Volume per atom and formation energy of crystals of space group P3m1

The following volume per atom and formation energy values were obtained from VASP calculations with PBE. The set comprised 12 crystals of space group P3m1. The mean atomic mass column was taken from the formula, not from the calculations.

| crystal | mean atomic mass (u) | volume per atom (Å³) | formation energy (eV/atom) |
|---|---|---|---|
| La2YScO6 | 50.77 | 14.5 | -3.378 |
| Sn3CO8 | 41.34 | 23.2 | -0.958 |
| HfTaNbC3 | 81.40 | 11.6 | -0.786 |
| Nb4Mo2C3N3 | 53.46 | 10.7 | -0.644 |
| AlGaInP3 | 50.74 | 22.6 | -0.391 |
| Ga3InAsP3 | 61.48 | 22.9 | -0.321 |
| AlIn2As3 | 80.23 | 27.5 | -0.299 |
| CoNiSeS | 57.16 | 14.0 | -0.220 |
| TaNb3P4 | 72.95 | 19.6 | -0.185 |
| InNiAu2Sn | 137.23 | 20.6 | -0.027 |
| AlCu7Ag8 | 83.42 | 15.3 | 0.070 |
| SnPbBi2 | 185.97 | 38.7 | 0.082 |

In most cases, the crystals with the higher mean atomic mass also showed the higher formation energy. HfTaNbC3 and CoNiSeS went against this trend. HfTaNbC3 had the higher mean atomic mass of the two (81.40 u against 57.16 u), yet its formation energy was lower: -0.786 eV/atom against -0.220 eV/atom. The highest formation energy in the table belonged to SnPbBi2, at 0.082 eV/atom, and the lowest to La2YScO6, at -3.378 eV/atom.